**Crystals of space group C2 compared by band gap and mean nearest-neighbour distance**

Here 10 crystals of space group C2 are set side by side by their band gap and mean nearest-neighbour distance. Every value was computed with PBE using CP2K.

| crystal | band gap (eV) | mean nearest-neighbour distance (Å) |
|---|---|---|
| ZrWSi2Ge2 | 0.000 | 2.5978 |
| Al3Mo3Si2Ge | 0.000 | 2.5933 |
| HfTiSi3Ge | 0.000 | 2.6232 |
| TaSi5Ge6 | 0.000 | 2.4464 |
| Al8Cu3Ir | 0.000 | 2.5219 |
| HfSi5Ge6 | 0.420 | 2.4505 |
| Si4Ge | 0.688 | 2.3782 |
| ScAlN2 | 0.933 | 2.0828 |
| GeSn3F8 | 3.436 | 2.1112 |
| Ge3SnF8 | 3.804 | 1.9702 |

Broadly speaking, a larger band gap goes hand in hand with a smaller mean nearest-neighbour distance in this table. HfSi5Ge6 and TaSi5Ge6 go against the tendency: HfSi5Ge6 has the larger band gap of the two (0.420 eV against 0.000 eV), while its mean nearest-neighbour distance is larger (2.4505 Å against 2.4464 Å). Taken as a group, the 6 crystals that contain silicon reach an average band gap of 0.185 eV, whereas the rest average 2.043 eV. These calculations say nothing about whether each crystal can be made in practice, and a few of them have so far existed only on paper.